# Crystals of space group R3m compared by formation energy, volume per atom and density

Below are 12 crystals of space group R3m. For each, the table gives formation energy, volume per atom and density, calculated with SevenNet-l3i5 in SevenNet.

| crystal | formation energy (eV/atom) | volume per atom (Å³) | density (g/cm³) |
|---|---|---|---|
| GaAlSb2 | -0.15 | 29.953 | 4.715 |
| ZnAlPS | -0.74 | 20.487 | 3.149 |
| Cd2SeS | -0.63 | 28.037 | 4.973 |
| Mg2SeSO2 | -1.18 | 15.575 | 3.405 |
| Al4SbAs2P | -0.42 | 24.385 | 3.494 |
| Zn2TeS | -0.57 | 24.958 | 4.831 |
| SiC3 | 0.50 | 7.973 | 3.338 |
| Cd2Sn2C3 | 0.99 | 16.968 | 6.966 |
| Sb5As3 | 0.00 | 28.696 | 6.029 |
| TaNbCN | -0.80 | 11.213 | 11.102 |
| CdHgS2 | -0.39 | 26.702 | 5.863 |
| InBN2 | 0.11 | 10.751 | 5.933 |

Compare density with formation energy. No clear pattern emerges in this table. Cd2Sn2C3 has the highest formation energy in the table, at 0.99 eV/atom. Mg2SeSO2 has the lowest formation energy, at -1.18 eV/atom.